## A table of films with (11-20) faces: mean nearest-neighbour distance, surface energy and work function

The table below lists the mean nearest-neighbour distance, surface energy and work function of 20 films with (11-20) faces, all calculated with PBEsol in VASP 6.6.1.

| crystal | crystal structure | film | mean nearest-neighbour distance (Å) | surface energy (J/m²) | work function (eV) |
|---|---|---|---|---|---|
| ZrTiN2(11-20) | R-3m | 7.8 Å | 2.06 | 2.883 | 2.82 |
| Ti(11-20) | hcp | 5.8 Å | 2.70 | 2.088 | 3.23 |
| VC(11-20) | WC type | 9.8 Å | 2.01 | 2.800 | 3.82 |
| TiNbCN(11-20) | R3m | 4.6 Å | 2.08 | 3.256 | 3.88 |
| Mo2N(11-20) | R-3m | 7.2 Å | 2.04 | 3.091 | 4.19 |
| Al3Ni(11-20) | R-3m | 8.4 Å | 2.48 | 1.417 | 4.22 |
| FeNi(11-20) | WC type | 4.9 Å | 2.39 | 2.619 | 4.38 |
| PtAs(11-20) | NiAs type | 7.8 Å | 2.48 | 0.650 | 4.38 |
| Ag(11-20) | hcp | 7.2 Å | 2.77 | 1.174 | 4.39 |
| CoAg(11-20) | WC type | 6.7 Å | 2.44 | 1.291 | 4.39 |
| Ag3Pd(11-20) | P-6m2 | 4.2 Å | 2.73 | 1.361 | 4.48 |
| CoRh(11-20) | R-3m | 7.8 Å | 2.45 | 2.624 | 4.49 |
| AuAsTe2(11-20) | P3m1 | 9.4 Å | 2.62 | 0.100 | 4.53 |
| PdTeSe(11-20) | P3m1 | 7.8 Å | 2.55 | 0.830 | 4.77 |
| VSiC2(11-20) | R3m | 4.6 Å | 1.84 | 2.303 | 4.80 |
| In2TeSe(11-20) | R-3m | 4.2 Å | 2.79 | 0.323 | 4.83 |
| PtTeSe(11-20) | P3m1 | 7.8 Å | 2.51 | 0.998 | 5.05 |
| AlIn2SbP2(11-20) | P-3m1 | 7.6 Å | 2.55 | 0.485 | 5.05 |
| NiPt(11-20) | WC type | 5.4 Å | 2.46 | 2.318 | 5.16 |
| BeSiP2(11-20) | R3m | 5.4 Å | 2.15 | 1.110 | 5.57 |

- No crystal in the table has a mean nearest-neighbour distance above that of In2TeSe(11-20), which comes to 2.79 Å, and none falls below that of VSiC2(11-20), at 1.84 Å.
- The surface energy and the mean nearest-neighbour distance pull in opposite directions for most of these crystals, a higher surface energy generally coming with a smaller mean nearest-neighbour distance.
- One pair that breaks the pattern is Ag3Pd(11-20) and PtAs(11-20). Although Ag3Pd(11-20) has a higher surface energy (1.361 J/m², compared with 0.650 J/m² for PtAs(11-20)), its mean nearest-neighbour distance is larger (2.73 Å, compared with 2.48 Å).
- Although VSiC2(11-20) and NiPt(11-20) barely differ in surface energy (2.303 J/m² and 2.318 J/m²), their mean nearest-neighbour distance is clearly different (1.84 Å and 2.46 Å).